**Tin-doped crystals that contain ruthenium: change in volume per atom and distance to the site's neighbours**

The table below lists the change in volume per atom and distance to the site's neighbours of 10 tin-doped crystals that contain ruthenium, all of which were calculated with PBEsol in VASP.

```
crystal    crystal structure                      defect  change in volume (%)  mean distance to neighbours (Å)
RuO2                P4_2/mnm  Sn-doped, cell of 24 atoms                 2.518                            2.055
RuBiO3                   R3c  Sn-doped, cell of 30 atoms                -1.300                            2.289
ScRuBi2O6                 R3  Sn-doped, cell of 30 atoms                 0.147                            2.464
Al2CoRu              Heusler  Sn-doped, cell of 32 atoms                 1.692                            2.570
RuAs2                   Pnnm  Sn-doped, cell of 24 atoms                 1.831                            2.610
Ru4AsP                  P4mm  Sn-doped, cell of 24 atoms                 1.794                            2.690
Al4CuRu                 R-3m  Sn-doped, cell of 24 atoms                 1.079                            2.805
Al2Ru                 P4/mmm  Sn-doped, cell of 24 atoms                 1.693                            2.835
RuSb2                   Pnnm  Sn-doped, cell of 24 atoms                 0.199                            2.873
Ta2NbRu3              P4/mmm  Sn-doped, cell of 24 atoms                -0.262                            2.930
```

Comparing the change in volume per atom with the distance to the site's neighbours, no clear relation between the two can be seen for these crystals. The two ends of the range of change in volume per atom are Sn-doped RuO2, with the largest change in volume per atom of 2.518 %, and Sn-doped RuBiO3, with the smallest change in volume per atom of -1.300 %.